For 15 crystals of space group Pm that contain nitrogen, the minimum direct gaps below were calculated with PBE in VASP. Structures: relaxed with PBEsol before the calculations reported here. The mean atomic mass follows directly from the formula and is not a calculated value.

| crystal | minimum direct gap (eV) | mean atomic mass (u) |
|---|---|---|
| Si5GeN8 | 4.24 | 23.2 |
| Al5B3N8 | 3.86 | 17.5 |
| Si2GeN4 | 3.75 | 26.4 |
| Al2GaBN4 | 3.70 | 23.8 |
| Sc3Al5N8 | 3.50 | 23.9 |
| Al5Ga3N8 | 3.23 | 28.5 |
| SiGe5N8 | 2.55 | 35.9 |
| ZrHfSi4N8 | 2.30 | 35.3 |
| Ta3Al3N8 | 2.02 | 52.6 |
| HfSi4CN8 | 2.00 | 29.6 |
| Sc2GaBN4 | 1.86 | 28.3 |
| YAlGa2N4 | 1.85 | 38.9 |
| HfSi4PbN8 | 1.09 | 43.6 |
| HfSn2N4 | 0.79 | 67.4 |
| V3Al3N8 | 0.69 | 24.7 |

Where the minimum direct gap is larger, the mean atomic mass tends to be lower. SiGe5N8 and V3Al3N8 go against it. Although the minimum direct gap of SiGe5N8 (2.55 eV) is larger than that of V3Al3N8 (0.69 eV), its mean atomic mass (35.9 u) is higher than the 24.7 u of V3Al3N8. For the 4 crystals that contain hafnium, the mean minimum direct gap is 1.54 eV. For the rest it is 2.84 eV. The minimum direct gap ranges from 0.69 eV for V3Al3N8 to 4.24 eV for Si5GeN8. With almost equal minimum direct gap, 2.02 eV for Ta3Al3N8 and 2.00 eV for HfSi4CN8, the two still differ clearly in mean atomic mass, 52.6 u against 29.6 u.